Fluorine interstitials: maximum shift of a host atom and maximum gap near the Fermi level

Below, the table shows the maximum shift of a host atom and maximum gap near the Fermi level of 10 fluorine interstitials, as we calculate them with PBE+D3(BJ) in GPAW.

```
crystal  crystal structure                                                                       defect  max. shift of a host atom (Å)  max. gap near the Fermi level (eV)
GaInSe2              P-6m2                                             F interstitial, cell of 33 atoms                            0.1                                 0.4
ZrSe2            CdI2 type  F interstitial, +0.75% biaxial strain in the (0001) plane, cell of 28 atoms                            0.8                                 0.5
Se                  P3_221                                             F interstitial, cell of 28 atoms                            0.4                                 0.4
GaSe                 P-6m2                                             F interstitial, cell of 33 atoms                            0.0                                 0.7
WSe2              P6_3/mmc                                             F interstitial, cell of 25 atoms                            1.0                                 0.9
HfSnSe4              P-3m1                                             F interstitial, cell of 25 atoms                            0.5                                 0.4
ZrSeS                 P3m1                                             F interstitial, cell of 28 atoms                            0.8                                 0.6
SnSeS                 P3m1                                             F interstitial, cell of 28 atoms                            1.7                                 0.3
W2SeS3                P3m1                                             F interstitial, cell of 25 atoms                            1.0                                 0.6
WMoS4                P-6m2                                             F interstitial, cell of 25 atoms                            0.2                                 0.7
```

For this set of crystals, knowing the maximum gap near the Fermi level tells us little about the maximum shift of a host atom.